# Calculated formation energy, volume per atom and band gap for crystals that contain aluminium

This page collects 11 crystals that contain aluminium together with their formation energy, volume per atom and band gap, which we calculated with PBE using the unnamed plane-wave code. The mean atomic mass in the table was not calculated but simply worked out from each formula.

| crystal | formation energy (eV/atom) | volume per atom (Å³) | band gap (eV) | mean atomic mass (u) |
|---|---|---|---|---|
| AlIn3As2P2 (Amm2) | -0.30 | 26.4 | 0.4 | 72.9 |
| Al3Ga2InTe4S4 (Pm) | -0.45 | 26.1 | 0.0 | 69.6 |
| GaAlAs2 (Pmn2_1) | -0.42 | 23.6 | 0.9 | 61.6 |
| GaAlAs2 (Cm) | -0.41 | 23.6 | 0.8 | 61.6 |
| ScAlP2 (P3m1) | -0.75 | 23.5 | 1.7 | 33.5 |
| TiAl (P4/mmm) | -0.41 | 16.2 | 0.0 | 37.4 |
| AlGaPN (Pmm2) | -0.46 | 15.5 | 0.0 | 35.4 |
| HfAl2SnO6 (P4/mmm) | -2.41 | 10.3 | 1.7 | 44.7 |
| NbAl2Mo3N6 (P3m1) | -0.61 | 9.6 | 0.0 | 43.2 |
| AlGa6N7 (C2/m) | -0.13 | 9.5 | 0.8 | 38.8 |
| Ti6AlN7 (C2/m) | -1.60 | 9.4 | 0.0 | 29.4 |

The mean atomic mass and the volume per atom broadly move together here, with a higher mean atomic mass typically paired with a larger volume per atom. One exception to this is NbAl2Mo3N6, which has a higher mean atomic mass than ScAlP2 (43.2 u against 33.5 u), yet its volume per atom of 9.6 Å³ is smaller than the 23.5 Å³ of ScAlP2. Band gaps calculated with PBE are usually smaller than measured ones.